Mean nearest-neighbour distance and formation energy across crystals that contain fluorine

Below are the mean nearest-neighbour distance and formation energy of 16 crystals that contain fluorine, all computed with PET-MAD-S 1.6 using UPET.

| crystal | structure | mean nearest-neighbour distance (Å) | formation energy (eV/atom) |
|---|---|---|---|
| KPdF3 | cubic perovskite | 2.2971 | -2.07 |
| Li2BrF | Pmmn | 2.2101 | -2.34 |
| MgPd3N3F3 | Pm | 1.9127 | -0.49 |
| Cu2AsF | P-4m2 | 2.1987 | -0.47 |
| MgF2 | Imma | 1.9031 | -3.70 |
| Ag5Cl4F | I4/mmm | 2.5297 | -0.70 |
| Ca2CdSe2F2 | P-4m2 | 2.4817 | -2.67 |
| CdHgPF | P-6m2 | 2.4891 | -0.78 |
| K2HgBiF6 | Fm-3m | 2.4892 | -2.32 |
| Ag2ClF | P4/mmm | 2.5380 | -0.87 |
| PbF2 | rutile | 2.4469 | -2.51 |
| Na2BrF | Pmmn | 2.4617 | -2.32 |
| CaBrF | P4/nmm | 2.5828 | -3.39 |
| Na3Cu2F5 | I4/mmm | 2.1601 | -2.18 |
| CaLiF3 | Cmcm | 2.1393 | -3.61 |
| BaAgF3 | cubic perovskite | 2.4309 | -2.66 |

CaBrF has the largest mean nearest-neighbour distance in the table, 2.5828 Å, and MgF2 the smallest mean nearest-neighbour distance, 1.9031 Å. In this table, mean nearest-neighbour distance and formation energy show no clear relation. The mean nearest-neighbour distance of Ca2CdSe2F2 and of CdHgPF is almost equal, 2.4817 Å and 2.4891 Å, yet the formation energy differs clearly, -2.67 eV/atom against -0.78 eV/atom.